Crystals of three elements, mean nearest-neighbour distance and band gap from calculation

For 15 crystals of three elements, the mean nearest-neighbour distance and band gap given below were calculated with RPBE+D3 using GPAW 26.7.0.

| crystal | structure | mean nearest-neighbour distance (Å) | band gap (eV) |
|---|---|---|---|
| Li2LaSn | Heusler | 3.0432 | 0.00 |
| LiBiSe3 | R-3c | 2.5363 | 0.00 |
| Li2LaCd | Heusler | 3.1566 | 0.00 |
| Cu2TeSe | P-6m2 | 2.6407 | 0.00 |
| B4PN3 | P-6m2 | 1.5798 | 0.25 |
| Si2SnC3 | P3m1 | 1.8391 | 0.54 |
| Ga3As2P | Imm2 | 2.4247 | 0.76 |
| GaInS2 | P6_3mc | 2.4635 | 0.93 |
| AlInSe3 | Cc | 2.4253 | 1.21 |
| GaAlP2 | P-4m2 | 2.3787 | 1.72 |
| Mg2PCl | P3m1 | 2.5003 | 1.87 |
| Mg2PBr | P3m1 | 2.5697 | 1.93 |
| Mg2PI | P3m1 | 2.6460 | 2.07 |
| Ca2SeO | P4/mmm | 2.7744 | 2.15 |
| Li3PS4 | I-42m | 2.2013 | 2.91 |

Li2LaCd has the largest mean nearest-neighbour distance in the table, at 3.1566 Å, and B4PN3 the smallest, at 1.5798 Å. The mean nearest-neighbour distance of these crystals shows no clear dependence on their band gap. The series Mg2PCl 2.5003 Å, Mg2PBr 2.5697 Å, Mg2PI 2.6460 Å, differing by one element down a group, shows a mean nearest-neighbour distance rising at every step.